# Computed values of band gaps, crystals of space group Pbca

Listed below are the band gaps of 6 crystals of space group Pbca, as calculated with PBEsol in GPAW 26.7.0. Unlike the other columns, the mean atomic mass is simply worked out from the formula.

<table>
<tr><th>crystal</th><th>mean atomic mass (u)</th><th>band gap (eV)</th></tr>
<tr><td>GeO2</td><td>34.88</td><td>2.0</td></tr>
<tr><td>PdS2</td><td>56.85</td><td>0.0</td></tr>
<tr><td>ZnSn</td><td>92.04</td><td>0.0</td></tr>
<tr><td>SiO2</td><td>20.03</td><td>5.8</td></tr>
<tr><td>CoSbS</td><td>70.92</td><td>0.4</td></tr>
<tr><td>NiP</td><td>44.83</td><td>0.0</td></tr>
</table>

Crystals with a larger band gap mostly have a lower mean atomic mass. An exception: CoSbS has a band gap of 0.4 eV and NiP one of 0.0 eV, so the band gap of CoSbS is larger. Even so, the mean atomic mass of CoSbS (70.92 u) is higher than that of NiP (44.83 u).